The table covers 17 crystals of four elements. Their mean nearest-neighbour distance and formation energy were obtained from calculations with LDA in SIESTA.

```
crystal      structure  mean nearest-neighbour distance (Å)  formation energy (eV/atom)
Ga3In4BSb8        P3m1                               2.5694                       0.046
LiZnAuSn         F-43m                               2.7763                      −0.263
KGaGeO4           P6_3                               1.9195                      −2.132
ScIn2Bi2As       P-6m2                               2.7154                      −0.161
BaZnAsF         P4/nmm                               2.5711                      −2.072
NaNb2HO6            R3                               1.7625                      −2.614
Pd2Pt2Si3Ge         Pm                               2.4356                      −0.627
HfCoNiSi2         Cccm                               2.3297                      −0.857
HfSi2SnO8        I-4m2                               1.7032                      −3.096
Co6NiPdSi8          R3                               2.2966                      −0.692
Ga6Sb2As3P          Cm                               2.5643                      −0.016
Cs2TaNbO6       P4/mmm                               2.1972                      −2.890
ZrPbCO            P3m1                               2.1598                      −0.661
Ge3Sn2Pb4C3       P3m1                               2.4927                       0.880
HfNiRuSi2         Cccm                               2.3757                      −0.782
ScTaCd2As2        F222                               2.7604                      −0.147
ZnGeSn2O6           R3                               2.0654                      −1.675
```

Across the table, mean nearest-neighbour distance and formation energy largely rise together. LiZnAuSn has a larger mean nearest-neighbour distance than Ge3Sn2Pb4C3, 2.7763 Å against 2.4927 Å, but a lower formation energy, −0.263 eV/atom against 0.880 eV/atom. This runs against the trend. The formation energy ranges from −3.096 eV/atom for HfSi2SnO8 to 0.880 eV/atom for Ge3Sn2Pb4C3.